Listed here are 10 crystals that contain cadmium with their mean nearest-neighbour distance, bulk modulus and band gap. The values come from calculations with PBEsol, run in VASP. The column of mean atomic masses is taken from the formulas and not from the calculations.

\begin{tabular}{lrrrrr}
\hline
crystal & structure & mean nearest-neighbour distance (Å) & bulk modulus (GPa) & band gap (eV) & mean atomic mass (u) \\
\hline
Sc2CdO4 & spinel & 2.1245 & 153.36 & 2.785 & 38.0 \\
Mg2ZnCdSO3 & Pm & 2.0375 & 99.01 & 0.690 & 38.3 \\
Cs2CdS2O6 & R-3m & 1.8982 & 35.62 & 3.285 & 48.9 \\
CsCdAs3O6 & R3 & 1.9066 & 25.53 & 2.489 & 51.5 \\
Zn3CdSe2S2 & R3m & 2.3818 & 66.92 & 1.207 & 66.3 \\
Zn3CdSe8 & R-3 & 2.4705 & 66.36 & 0.642 & 78.4 \\
LiCdAg2 & Heusler & 2.8007 & 74.70 & 0.000 & 83.8 \\
Nb3Cd & Pm-3n & 2.6935 & 167.97 & 0.000 & 97.8 \\
Cd4HgTe5 & R3m & 2.8127 & 41.67 & 0.192 & 128.8 \\
Hf2Cd & I4/mmm & 3.0328 & 99.13 & 0.000 & 156.5 \\
\hline
\end{tabular}

The 4 crystals that contain oxygen have a mean band gap of 2.312 eV. The others average 0.340 eV. The mean nearest-neighbour distance and the band gap mostly move in opposite directions in this table. Compared with Nb3Cd, Cd4HgTe5 has a larger mean nearest-neighbour distance, 2.8127 Å against 2.6935 Å. Even so, its band gap of 0.192 eV is larger than that of Nb3Cd, 0.000 eV.